Results for crystals that contain tantalum: density of states near the Fermi level, density and volume per atom

I ran PBEsol calculations in GPAW for 7 crystals that contain tantalum, and the table gives their density of states near the Fermi level, density and volume per atom.

| crystal | structure | DOS within 0.2 eV of the Fermi level (states/eV per atom) | density (g/cm³) | volume per atom (Å³) |
|---|---|---|---|---|
| TaWSi3Ge | Cm | 0.24 | 10.106 | 14.29 |
| TaNbSe8 | P422 | 0.26 | 6.834 | 22.00 |
| Ta3SiGe5 | C2 | 0.37 | 11.048 | 15.60 |
| ZrTaC2 | Pmmm | 0.39 | 10.066 | 12.22 |
| TaWMo | P3m1 | 0.46 | 15.821 | 16.12 |
| Ta2CrMoP4 | P3m1 | 0.52 | 9.187 | 14.32 |
| ScTaGa2 | Pmmm | 0.62 | 8.985 | 16.88 |

The volume per atom does not follow the density of states near the Fermi level in any clear way here. The highest density of states near the Fermi level in the table belongs to ScTaGa2 (0.62 states/eV per atom), the lowest to TaWSi3Ge (0.24 states/eV per atom).